For 13 crystals of space group C2/m I computed the band gaps with HSE06. The calculations were carried out in VASP 6.6.1, and the table summarizes the results. I took the crystal structures from earlier relaxations performed with PBE. The mean atomic mass is given for reference and comes from the chemical formula, not from any calculation.

| crystal | band gap (eV) | mean atomic mass (u) |
|---|---|---|
| YAlSi2O7 | 6.3 | 25.8 |
| ScAlO3 | 6.1 | 24.0 |
| Mg3ZnO4 | 4.8 | 25.3 |
| Ba2LaNbO6 | 4.5 | 60.2 |
| SiGe3O8 | 3.8 | 31.2 |
| Zn2As2O7 | 3.6 | 35.7 |
| TiSi3O8 | 3.5 | 21.7 |
| NaLi2Rh3O6 | 3.2 | 36.8 |
| ZnSnO3 | 3.2 | 46.4 |
| Y2ScInN4 | 2.0 | 49.2 |
| HgSiO3 | 1.7 | 55.3 |
| Pb5Te4Se | 1.2 | 162.5 |
| Pb5Te2Se3 | 1.0 | 152.8 |

At 6.3 eV, the band gap of YAlSi2O7 is the largest in the table. The smallest band gap, 1.0 eV, belongs to Pb5Te2Se3. On the whole, the band gap falls as the mean atomic mass rises: where the mean atomic mass is higher, the band gap is mostly smaller. The trend breaks down for Ba2LaNbO6 relative to NaLi2Rh3O6. Its mean atomic mass is higher, at 60.2 u against 36.8 u, but its band gap is larger, at 4.5 eV against 3.2 eV. The mean band gap is 4.1 eV among the 10 crystals that contain oxygen and 1.4 eV among those that do not. Calculations of this kind do not show whether all of these crystals can be made, and some of them exist only on paper.